The mean nearest-neighbour distance, elastic constant C33, formation energy and elastic constant C12 of crystals of space group R-3m

For 16 crystals of space group R-3m, the table gives the mean nearest-neighbour distance, elastic constant C33, formation energy and elastic constant C12 as calculated with SevenNet-l3i5. The calculations were run in SevenNet.

| crystal | mean nearest-neighbour distance (Å) | C33 (GPa) | formation energy (eV/atom) | C12 (GPa) |
|---|---|---|---|---|
| Cu2H3BrO3 | 1.358 | 86.2 | −0.720 | 48 |
| CaCN2 | 1.548 | 192.4 | −0.958 | 40 |
| CuScO2 | 1.914 | 369.6 | −2.375 | 69 |
| LiScF4 | 2.125 | 76.2 | −3.553 | 51 |
| Zr2Hf2TiO10 | 2.153 | 319.7 | −3.240 | 161 |
| TiSnN2 | 2.229 | 254.2 | −0.456 | 115 |
| Hf2Ta2NbC5 | 2.264 | 470.0 | −0.788 | 158 |
| VCoSi4 | 2.356 | 321.8 | −0.380 | 151 |
| Y2ScInN4 | 2.366 | 308.6 | −1.283 | 117 |
| LaTaS2O2 | 2.440 | 244.6 | −1.857 | 113 |
| LaTaSe2O2 | 2.507 | 212.1 | −1.715 | 94 |
| SrPbF4 | 2.544 | 102.8 | −3.213 | 46 |
| LaTaTe2O2 | 2.635 | 178.2 | −1.488 | 89 |
| LuTeF | 2.666 | 111.2 | −2.510 | 50 |
| In2Cu3Rh3 | 2.674 | 193.3 | −0.077 | 131 |
| ZnPbTe2 | 3.014 | 66.8 | −0.261 | 52 |

- Looking at the elastic constant C12 column, Zr2Hf2TiO10 comes out on top with 161 GPa and CaCN2 at the bottom with 40 GPa.
- The elastic constant C33 mostly follows the elastic constant C12, so that a higher elastic constant C12 tends to come with a higher elastic constant C33.
- This does not hold for In2Cu3Rh3 and CuScO2. Although In2Cu3Rh3 has the higher elastic constant C12 of the two (131 GPa against 69 GPa), its elastic constant C33 is lower, at 193.3 GPa against 369.6 GPa.
- A further exception concerns ZnPbTe2 and CaCN2. ZnPbTe2 has the higher elastic constant C12 of the two (52 GPa against 40 GPa), yet its elastic constant C33 of 66.8 GPa is lower than the 192.4 GPa of CaCN2.
- The 3 crystals that contain fluorine have a mean elastic constant C12 of 49 GPa, against 103 GPa for the rest.
- In the series LaTaS2O2 113 GPa, LaTaSe2O2 94 GPa, LaTaTe2O2 89 GPa, only one element changes, moving down a group of the periodic table, and the elastic constant C12 falls at each step.